The table lists ionisation energy, electron affinity and band gap for 12 films that contain phosphorus, calculated with PBE+D4 in CP2K. Relaxation of the structures was done earlier, with PBEsol.

| crystal | crystal structure | film | ionisation energy (eV) | electron affinity (eV) | band gap (eV) |
|---|---|---|---|---|---|
| Al5As3P2(100) | Imm2 | 4.0 Å | 5.962 | 3.852 | 2.1 |
| Ga2AsP(11-20) | P3m1 | 3.9 Å | 5.555 | 3.660 | 1.9 |
| In3AsP2(100) | I-4m2 | 4.2 Å | 5.273 | 3.601 | 1.7 |
| GaBP2(11-20) | P3m1 | 3.5 Å | 5.672 | 4.384 | 1.3 |
| Al2InAs2P(010) | Cm | 8.1 Å | 5.259 | 3.987 | 1.3 |
| AlGaPN(11-20) | P3m1 | 5.3 Å | 5.480 | 4.395 | 1.1 |
| Ga2PN(11-20) | R3m | 7.0 Å | 5.288 | 4.246 | 1.0 |
| InP(110) | zinc blende | 18.7 Å | 5.285 | 4.284 | 1.0 |
| Ga3In3As5P(100) | – | 12 Å, P at the surface | 5.128 | 4.174 | 1.0 |
| GaP(110) | zinc blende | 9.6 Å | 5.320 | 4.379 | 0.9 |
| Ca4P2O(100) | I4/mmm | 8.9 Å | 2.895 | 1.980 | 0.9 |
| BP(10-10) | wurtzite | 16.5 Å | 4.996 | 4.495 | 0.5 |

Band gap tends to be larger where ionisation energy is higher. One exception: the ionisation energy of GaP(110) is higher than that of Al2InAs2P(010), 5.320 eV against 5.259 eV, yet its band gap, 0.9 eV, is smaller than 1.3 eV. With ionisation energy at 5.273 eV for In3AsP2(100) and 5.285 eV for InP(110), band gap still separates them: 1.7 eV and 1.0 eV. The largest band gap belongs to Al5As3P2(100) (2.1 eV), the smallest band gap to BP(10-10) (0.5 eV). Band gap averages 1.6 eV over the 5 crystals that contain arsenic and 1.0 eV over the remaining ones.